Crystals of space group P4/mmm that contain iodine: minimum optical phonon frequency and mean nearest-neighbour distance

Below you'll find 11 crystals of space group P4/mmm that contain iodine with their minimum optical phonon frequency and mean nearest-neighbour distance. These are calculated values. The method was PET-MAD-S 1.6, run in UPET. The mean atomic mass is simply taken from the composition.

```
crystal    min. optical phonon at Γ (cm⁻¹)  mean nearest-neighbour distance (Å)  mean atomic mass (u)
K5ICl4                                 -49                                3.210                    46
Rb5ICl4                                -42                                3.356                    70
NaInICl                               -102                                3.104                    75
NaSnIBr2                               -91                                3.152                    86
Cs5ICl4                                -32                                3.529                    93
CsGeI2F                               -319                                2.861                    96
Cs2LiGaI6                             -100                                3.060                   110
K2SnPbI6                               -52                                3.355                   117
NaTlSn2I6                              -87                                3.325                   123
CsTlIBr                                -42                                3.553                   136
CdPbI4                                 -67                                3.326                   138
```

The minimum optical phonon frequency ranges from -319 cm⁻¹ for CsGeI2F to -32 cm⁻¹ for Cs5ICl4. Crystals with a larger mean nearest-neighbour distance mostly have a higher minimum optical phonon frequency as well. It is a tendency, not a strict rule. CdPbI4 is one case that doesn't fit. Its mean nearest-neighbour distance of 3.326 Å is larger than the 3.210 Å of K5ICl4. Its minimum optical phonon frequency of -67 cm⁻¹ is lower than the -49 cm⁻¹ of K5ICl4. Only one element changes along K5ICl4 -49 cm⁻¹, Rb5ICl4 -42 cm⁻¹, Cs5ICl4 -32 cm⁻¹, going down a group. The minimum optical phonon frequency rises at each step.

The phonon frequencies are listed in the table. Imaginary frequencies appear there with a negative sign. A structure with such a frequency is not stable in this form.